Calculated distance to the site's neighbours and change in volume per atom for point defects in crystals that contain nickel

Here are calculated values for 20 point defects in crystals that contain nickel, covering distance to the site's neighbours and change in volume per atom, obtained with MACE-MPA-0 using MACE.

\begin{tabular}{lrrrr}
\hline
crystal & crystal structure & defect & mean distance to neighbours (Å) & change in volume (\%) \\
\hline
Hf6NiSb2 & P-62m & 25\% Bi & 3.01 & 1.053 \\
Fe6CoNi2Pd & P4mm & 16.7\% Ga & 2.78 & 1.064 \\
AlNi & CsCl type & Sn-doped, cell of 32 atoms & 2.70 & 3.713 \\
Al5Co2NiCu2 & P4mm & 10\% Si & 2.67 & -0.655 \\
Al2NiCu & P4/mmm & 12.5\% Au & 2.65 & 1.740 \\
NiPtSi2 & Pmn2\_1 & 12.5\% Pd, −3.6\% biaxial strain in the (010) plane & 2.65 & 0.901 \\
Fe4Ni7Pt5 & P-4m2 & 20\% Ag & 2.64 & 0.774 \\
Ni5Pt3Si2Ge2 & P3m1 & 16.7\% Zn & 2.64 & -2.178 \\
Fe6NiPt & Fm-3m & Cu-doped, cell of 32 atoms & 2.62 & 0.262 \\
Fe3CoNi8 & Pmmm & 6.25\% Au & 2.58 & 2.886 \\
Ni3Si & R-3m & 16.7\% Au, +1.2\% biaxial strain in the (111) plane & 2.57 & 7.434 \\
Fe2Ni9Pt & Cmmm & 5.56\% Al & 2.54 & 0.940 \\
Fe6Co5Ni & Pmmm & 10\% Zn & 2.53 & 0.899 \\
FeNi3 & Cu3Au type & V-doped, cell of 32 atoms & 2.53 & 0.610 \\
Ni7Cu & Fm-3m & Al-doped, cell of 32 atoms & 2.52 & 0.365 \\
Ni2B & I4/mcm & 25\% Co & 2.47 & -0.822 \\
ScNi5 & P6/mmm & 6.67\% Mn & 2.44 & 1.292 \\
EuNi2As2 & I4/mmm & 25\% Cu & 2.43 & 1.501 \\
NiS2 & Pa-3 & Co-doped, cell of 24 atoms & 2.31 & -1.330 \\
NiAgO2 & R-3m & 14.3\% Ge & 1.94 & 1.116 \\
\hline
\end{tabular}

Ni3Si with 16.7% Au has the largest change in volume per atom in the table at 7.434 %, while Ni5Pt3Si2Ge2 with 16.7% Zn has the smallest at −2.178 %. Comparing the distance to the site's neighbours with the change in volume per atom row by row, no consistent pattern shows up. Ni3Si with 16.7% Au and V-doped FeNi3 have nearly the same distance to the site's neighbours (2.57 Å and 2.53 Å), yet their change in volume per atom differs clearly, at 7.434 % and 0.610 %.